# Calculated effective electron mass and minimum direct gap for crystals of space group C2

I calculated the effective electron mass and minimum direct gap for 12 crystals of space group C2 with r2SCAN, using GPAW 26.7.0, and put the results in the table below. Mean atomic mass is just worked out from the formula, so it isn't a computed result like the other columns.

```
crystal,mean atomic mass (u),electron mass (mₑ),minimum direct gap (eV)
Si3GeO8,23.7,0.58,5.63
LuScSi2O7,35.3,2.19,5.39
LaLuSi2O7,43.8,0.57,5.31
SiGeO4,27.5,0.61,5.12
GeC3O8,19.7,0.88,5.11
MgGe3O7,32.2,0.32,3.76
ZnGe3O7,35.9,0.28,2.95
CdGe2SnO7,44.4,0.27,2.76
HfSi3Ge2N8,37.1,0.46,2.58
Si5SnC6,27.6,0.29,1.86
ZnIn4CdSe8,90.6,0.15,1.42
Cd4Hg2Te4SeS,122.7,0.05,0.51
```

Broadly, the crystals with a larger minimum direct gap are the ones with a larger effective electron mass, though there are exceptions. It doesn't hold for Si3GeO8 and GeC3O8. With 5.63 eV against 5.11 eV, Si3GeO8 has the larger minimum direct gap of the two, yet its effective electron mass (0.58 mₑ) is smaller than that of GeC3O8 (0.88 mₑ). The same thing happens with ZnGe3O7 and HfSi3Ge2N8. The minimum direct gap of ZnGe3O7 is larger than that of HfSi3Ge2N8 (2.95 eV vs. 2.58 eV), yet its effective electron mass is smaller (0.28 mₑ vs. 0.46 mₑ). The effective electron mass ranges from 0.05 mₑ for Cd4Hg2Te4SeS up to 2.19 mₑ for LuScSi2O7. LuScSi2O7 and LaLuSi2O7 are practically tied on minimum direct gap (5.39 eV vs. 5.31 eV), while the effective electron mass differs clearly (2.19 mₑ vs. 0.57 mₑ). Taking the 3 crystals that contain cadmium as one group, their mean effective electron mass is 0.16 mₑ, while the other crystals average 0.69 mₑ.